Computed maximum gap near the Fermi level and substitution energy in point defects in crystals that contain iodine

Using VASP 6.6.1 with PBE+D3(BJ), I calculated the maximum gap near the Fermi level and substitution energy of 13 point defects in crystals that contain iodine, as listed below.

| crystal | crystal structure | defect | max. gap near the Fermi level (eV) | substitution energy (eV) |
|---|---|---|---|---|
| BeI2 | Ibam | Cu-doped, cell of 30 atoms | 3.294 | 1.77 |
| SbI3 | R-3 | Pb-doped, −0.5% biaxial strain in the (0001) plane, cell of 32 atoms | 2.063 | 0.02 |
| PbI2 | P6_3mc | Cu-doped, cell of 24 atoms | 1.979 | 2.40 |
| CdI2 | P6_3mc | Se-doped, cell of 24 atoms | 1.918 | 1.94 |
| MgCdI2Br2 | Pmm2 | Se-doped, cell of 24 atoms | 1.882 | 1.85 |
| Sb2SeSI2 | P2_1/m | Pb-doped, cell of 24 atoms | 1.426 | 0.18 |
| MnPbI4 | R-3m | Cl-doped, cell of 24 atoms | 1.311 | -0.37 |
| LiInI2Br2 | P2/m | Zn-doped, cell of 24 atoms | 1.309 | 1.48 |
| AgIO4 | I-42m | Se-doped, cell of 24 atoms | 1.305 | -1.10 |
| Sb4Se3SI4 | Pm | Cl-doped, cell of 24 atoms | 1.273 | 0.30 |
| HfIN | R-3m | Y-doped, cell of 24 atoms | 1.111 | 0.36 |
| CdHgI2Br2 | P-4m2 | S-doped, cell of 24 atoms | 0.928 | 1.96 |
| TeI | – | Se-doped, sheet, cell of 32 atoms | 0.513 | 1.20 |

The maximum gap near the Fermi level did not follow the substitution energy in any clear way here. The smallest maximum gap near the Fermi level belonged to Se-doped TeI (0.513 eV) and the largest maximum gap near the Fermi level to Cu-doped BeI2 (3.294 eV). Defect energies were computed for neutral defects, with atoms exchanged with the pure elements.